## Films that contain zinc: ionisation energy and minimum direct gap

The table lists the ionisation energy and minimum direct gap of 11 films that contain zinc, calculated with PBE in CP2K. The crystal structures had been relaxed with PBEsol before these calculations.

| crystal | crystal structure | film | ionisation energy (eV) | minimum direct gap (eV) |
|---|---|---|---|---|
| K2ZnCdBi2(11-20) | P-6m2 | 9.6 Å | 3.8 | 0.63 |
| ZnCdO2(11-20) | R3m | 10.1 Å | 5.7 | 0.71 |
| ZnSb(010) | Pbca | 11.5 Å | 4.3 | 0.73 |
| BaZnAsF(100) | P4/nmm | 6.3 Å | 3.5 | 0.93 |
| Mg3ZnO4(11-20) | R-3m | 7.5 Å | 4.7 | 1.33 |
| ZnHgSeS(11-20) | R3m | 4.1 Å | 5.7 | 1.79 |
| Zn5Te4Se(100) | I-4 | 4.7 Å | 5.5 | 2.05 |
| ZnO(001) | rock salt | 8.5 Å | 5.1 | 2.26 |
| Zn2SiO4(110) | I-42d | 12.4 Å | 7.7 | 2.30 |
| Zn3SeS2(11-20) | P3m1 | 7.7 Å | 5.9 | 2.32 |
| ZnS(110) | zinc blende | 15.1 Å | 6.0 | 2.37 |

- Zn2SiO4(110) has the highest ionisation energy (7.7 eV) and BaZnAsF(100) the lowest (3.5 eV).
- Crystals with a larger minimum direct gap mostly also have a higher ionisation energy.
- One exception is Mg3ZnO4(11-20). Its minimum direct gap is larger than that of ZnCdO2(11-20) (1.33 eV against 0.71 eV), but its ionisation energy, 4.7 eV, is lower than that of ZnCdO2(11-20), 5.7 eV.
- Although ZnO(001) and Zn2SiO4(110) are close in minimum direct gap, at 2.26 eV and 2.30 eV, their ionisation energy values of 5.1 eV and 7.7 eV are clearly different.